The change in volume per atom and substitution energy of point defects in crystals that contain selenium

The table covers 11 point defects in crystals that contain selenium. Its columns give the change in volume per atom and substitution energy, as calculated with PBE+D3(BJ) in VASP.

```
crystal,crystal structure,defect,change in volume (%),substitution energy (eV)
MgAl2Se2S2,R-3m,"Au-doped, −2.4% biaxial strain in the (0001) plane, cell of 28 atoms",0.33,4.2
HfTiSe3S,P3m1,"Sb-doped, cell of 24 atoms",0.33,1.8
NbWSe2S2,P-6m2,"Mo-doped, cell of 24 atoms",-0.06,-0.2
Bi2TeSe,P3m1,"S-doped, cell of 36 atoms",-0.50,-0.3
InSe,P6_3/mmc,"Ge-doped, cell of 32 atoms",-0.50,1.2
TaSe2,CdI2 type,"Ti-doped, −3% biaxial strain in the (0001) plane, cell of 27 atoms",-0.53,-1.0
TaMoSe4,P-6m2,"P-doped, cell of 24 atoms",-0.69,1.3
PtSeS,P-3m1,"P-doped, cell of 24 atoms",-0.92,0.3
TiSnSe4,P-3m1,"Al-doped, +1% biaxial strain in the (0001) plane, cell of 24 atoms",-1.14,1.5
Al2SeS,P-6m2,"Zn-doped, cell of 32 atoms",-1.43,1.1
Bi2Sb2Te5Se,Cm,"As-doped, cell of 30 atoms",-1.48,0.6
```

No clear link between the change in volume per atom and the substitution energy appears in these data.

The defect energies assume neutral defects. Atoms are exchanged with the pure elements.